### Calculated values of density, formation energy and mean nearest-neighbour distance for crystals of space group P-6m2 that contain nitrogen

Using LDA in SIESTA, we calculate the density, formation energy and mean nearest-neighbour distance for each of 17 crystals of space group P-6m2 that contain nitrogen. The table shows the values. Calculations of this kind do not show whether all of these crystals can be made, and some exist only on paper.

| crystal | density (g/cm³) | formation energy (eV/atom) | mean nearest-neighbour distance (Å) |
|---|---|---|---|
| BePbN2 | 7.260 | 0.99 | 1.99 |
| CdAgN | 7.506 | 0.38 | 2.12 |
| SiSnN2 | 5.181 | 0.23 | 1.96 |
| MgSiN2 | 2.640 | 0.05 | 1.85 |
| CuSiN2 | 4.834 | -0.02 | 1.77 |
| ScBN2 | 3.344 | -0.42 | 1.83 |
| BeSiN2 | 2.930 | -0.60 | 1.68 |
| TiBeN2 | 3.300 | -0.83 | 1.80 |
| TiBPN | 3.687 | -0.84 | 1.89 |
| WMoN2 | 13.043 | -0.96 | 2.14 |
| Nb2MoCN2 | 8.511 | -1.08 | 2.18 |
| Na2NCl | 2.268 | -1.14 | 2.32 |
| Nb2VCN2 | 7.651 | -1.24 | 2.14 |
| TaNb2CN2 | 10.527 | -1.32 | 2.20 |
| HfMoN2 | 11.913 | -1.51 | 2.18 |
| Zr2CN | 7.133 | -1.57 | 2.27 |
| TaNb3N4 | 10.355 | -1.76 | 2.18 |

The mean nearest-neighbour distance is largest for Na2NCl, at 2.32 Å, and smallest for BeSiN2, at 1.68 Å. Crystals with a larger mean nearest-neighbour distance mostly have a lower formation energy. The tendency does not hold for BePbN2 and BeSiN2. Although BePbN2 has the larger mean nearest-neighbour distance of the two, 1.99 Å against 1.68 Å, its formation energy of 0.99 eV/atom is higher than the -0.60 eV/atom of BeSiN2. With almost equal mean nearest-neighbour distance, 2.12 Å for CdAgN and 2.14 Å for WMoN2, the two crystals still differ clearly in formation energy (0.38 eV/atom and -0.96 eV/atom).